For 10 crystals that contain tellurium, the table gives the minimum direct gaps that TASK calculations in VASP yield. Before these calculations, the crystal structures were relaxed with r2SCAN. We take the mean atomic mass from the chemical formula. No calculation is needed for it.

```json
[
  {"crystal": "HfRuTe", "structure": "half-Heusler", "mean atomic mass (u)": 135.72, "minimum direct gap (eV)": 0.7},
  {"crystal": "Au2HgSnTe2S2", "structure": "Fmm2", "mean atomic mass (u)": 129.07, "minimum direct gap (eV)": 0.2},
  {"crystal": "ZnCdHgTe3", "structure": "Imm2", "mean atomic mass (u)": 126.86, "minimum direct gap (eV)": 1.1},
  {"crystal": "Cd2TeSe", "structure": "I-42d", "mean atomic mass (u)": 107.85, "minimum direct gap (eV)": 1.9},
  {"crystal": "ZrRuTe", "structure": "half-Heusler", "mean atomic mass (u)": 106.63, "minimum direct gap (eV)": 1.8},
  {"crystal": "Zn2TeSe", "structure": "I-42d", "mean atomic mass (u)": 84.33, "minimum direct gap (eV)": 2.6},
  {"crystal": "BeCdTeSe", "structure": "Pmm2", "mean atomic mass (u)": 82.00, "minimum direct gap (eV)": 2.3},
  {"crystal": "NaMg2AlTe4", "structure": "I-42m", "mean atomic mass (u)": 76.12, "minimum direct gap (eV)": 4.2},
  {"crystal": "MgTe", "structure": "zinc blende", "mean atomic mass (u)": 75.95, "minimum direct gap (eV)": 4.7},
  {"crystal": "TeO2", "structure": "P2_12_12_1", "mean atomic mass (u)": 53.20, "minimum direct gap (eV)": 4.4}
]
```

The minimum direct gap ranges from 0.2 eV for Au2HgSnTe2S2 to 4.7 eV for MgTe. Crystals with a larger minimum direct gap mostly have a lower mean atomic mass. HfRuTe runs against this tendency: its minimum direct gap is larger than that of Au2HgSnTe2S2 (0.7 eV against 0.2 eV), yet its mean atomic mass is higher (135.72 u against 129.07 u). Calculations of this kind do not show whether all of these crystals can be made, and some of them exist only on paper.